The table below lists the gap between filled and empty levels and outward shift of the neighbours of 13 oxygen vacancies in crystals that contain oxygen, all calculated with PBE in VASP 6.6.1.

| crystal | crystal structure | defect | gap between filled and empty levels (eV) | mean outward shift of neighbours (Å) |
|---|---|---|---|---|
| Hf2TiSiO8 | Cmm2 | O vacancy (site 2 of 4), cell of 23 atoms | 0.04 | 0.321 |
| Ti3VO8 | Pm | O vacancy (site 6 of 8), cell of 23 atoms | 0.00 | 0.197 |
| LaYO3 | Cm | O vacancy (site 1 of 9), cell of 29 atoms | 0.40 | 0.119 |
| ZrTi2Pb3O9 | Pmm2 | O vacancy (site 2 of 6), cell of 29 atoms | 0.80 | 0.094 |
| Ba2LuNbO6 | Fm-3m | O vacancy, cell of 29 atoms | 0.00 | 0.026 |
| ScTaO4 | I4_1md | O vacancy (next to 2 Sc and 1 Ta), cell of 35 atoms | 0.43 | 0.010 |
| BaSrHf2O6 | P4/mmm | O vacancy (site 2 of 2), cell of 29 atoms | 0.69 | 0.008 |
| NbVO5 | Cm | O vacancy (next to 2 Nb and 1 V), cell of 27 atoms | 0.21 | -0.006 |
| Al2GaInO6 | R3 | O vacancy (3-fold site), cell of 39 atoms | 2.32 | -0.047 |
| ZnO | rock salt | O vacancy, cell of 31 atoms | 1.20 | -0.058 |
| SiSn3O8 | Cmmm | O vacancy (next to 3 Sn), cell of 23 atoms | 1.34 | -0.097 |
| Zn2CdO3 | P3m1 | O vacancy (next to 3 Cd and 1 Zn), cell of 23 atoms | 0.91 | -0.144 |
| SiGeSn2O8 | Immm | O vacancy (next to 1 Ge, 1 Si and 1 Sn), cell of 23 atoms | 1.56 | -0.182 |

In most rows, the gap between filled and empty levels is smaller when the outward shift of the neighbours is larger. This is a tendency rather than a strict rule. A departure from this is found for the O vacancy in ZrTi2Pb3O9 and the O vacancy in NbVO5. Although the outward shift of the neighbours of the O vacancy in ZrTi2Pb3O9 is larger (0.094 Å versus -0.006 Å), its gap between filled and empty levels is larger (0.80 eV versus 0.21 eV). Splitting the table helps here. The 3 crystals that contain titanium average 0.28 eV in gap between filled and empty levels, while the rest average 0.91 eV.